For 8 crystals that contain zinc, the minimum direct gap and effective hole mass were calculated with PW91, using GPAW. The results are gathered in the table below. Before these calculations, the structures had been relaxed with another method, PBE. Unlike the other columns, the mean atomic mass does not come from the calculations but from the formula of each crystal.

| crystal | structure | minimum direct gap (eV) | mean atomic mass (u) | hole mass (mₑ) |
|---|---|---|---|---|
| ZnCO3 | R-3c | 4.49 | 25.08 | 1.7 |
| ZnPdPb2O6 | R3 | 0.43 | 68.22 | 1.5 |
| ZnAl2P2I2 | C2 | 1.59 | 62.16 | 0.8 |
| Mg2Zn2SeS3 | Amm2 | 2.07 | 44.32 | 0.5 |
| Zn3HgS4 | P3m1 | 0.78 | 65.62 | 0.4 |
| Zn5Hg3S8 | P3m1 | 0.50 | 74.07 | 0.3 |
| Mg2Zn3Hg3S8 | P3m1 | 0.37 | 68.94 | 0.3 |
| Zn2CdHgTe4 | Cm | 0.32 | 119.27 | 0.1 |

The effective hole mass of ZnCO3, 1.7 mₑ, is the largest in the table, while that of Zn2CdHgTe4, 0.1 mₑ, is the smallest. There is a tendency in the table for the effective hole mass to be smaller where the mean atomic mass is higher. We should not read too much into this tendency. For ZnPdPb2O6 the mean atomic mass is 68.22 u and for Mg2Zn2SeS3 it is 44.32 u, so ZnPdPb2O6 has the higher mean atomic mass. Its effective hole mass, however, is larger, at 1.5 mₑ against 0.5 mₑ. ZnPdPb2O6 and Mg2Zn3Hg3S8 have nearly the same mean atomic mass (68.22 u and 68.94 u), but clearly different effective hole masses: 1.5 mₑ and 0.3 mₑ. On average, the effective hole mass is 0.3 mₑ for the 4 crystals that contain mercury and 1.1 mₑ for the rest.